Computed minimum direct gaps of crystals of three elements

Below are 18 crystals of three elements. Their minimum direct gaps come from calculations with PBE, run in CP2K. Before these calculations, each structure had been relaxed with r2SCAN. One column needs no calculation at all. The mean atomic mass comes straight from the chemical formula.

| crystal | structure | mean atomic mass (u) | minimum direct gap (eV) |
|---|---|---|---|
| MgSiO3 | R3c | 20 | 5.6 |
| MgAl2C2 | P-3m1 | 20 | 3.0 |
| MgTiO3 | R3c | 24 | 3.6 |
| MnAl2O4 | spinel | 25 | 2.5 |
| SiGeO4 | P2_1 | 27 | 4.5 |
| AlGaO3 | Cm | 29 | 3.4 |
| SnSiO4 | P321 | 35 | 2.6 |
| LiMgAs | half-Heusler | 35 | 1.6 |
| YNbO4 | Cmmm | 41 | 2.4 |
| SiSn3O8 | C2/m | 43 | 1.2 |
| Ag2CO3 | C2/m | 46 | 0.5 |
| TaNbO5 | Pmn2_1 | 51 | 2.9 |
| Si3Ge2Sn | P3m1 | 58 | 0.2 |
| Al3SbAs2 | P3m1 | 59 | 0.7 |
| BaCu2S2 | I4/mmm | 66 | 0.3 |
| In7As2P5 | C2 | 79 | 0.3 |
| Cs3CuS | P6_3/mmc | 99 | 1.7 |
| Cs3AgS | P6_3/mmc | 108 | 1.7 |

On the whole, a higher mean atomic mass goes with a smaller minimum direct gap in this table. A few crystals may not follow this. The tendency does not hold everywhere. Take Cs3AgS and Si3Ge2Sn. The mean atomic mass of Cs3AgS is 108 u and that of Si3Ge2Sn is 58 u, so Cs3AgS has the higher mean atomic mass. Even so, the minimum direct gap of Cs3AgS is larger than that of Si3Ge2Sn, 1.7 eV compared with 0.2 eV.

The minimum direct gap is largest for MgSiO3 (5.6 eV) and smallest for Si3Ge2Sn (0.2 eV). It helps to look at a subset. Among the crystals, 10 contain oxygen. Their mean minimum direct gap is 2.9 eV, against 1.2 eV for the remaining ones.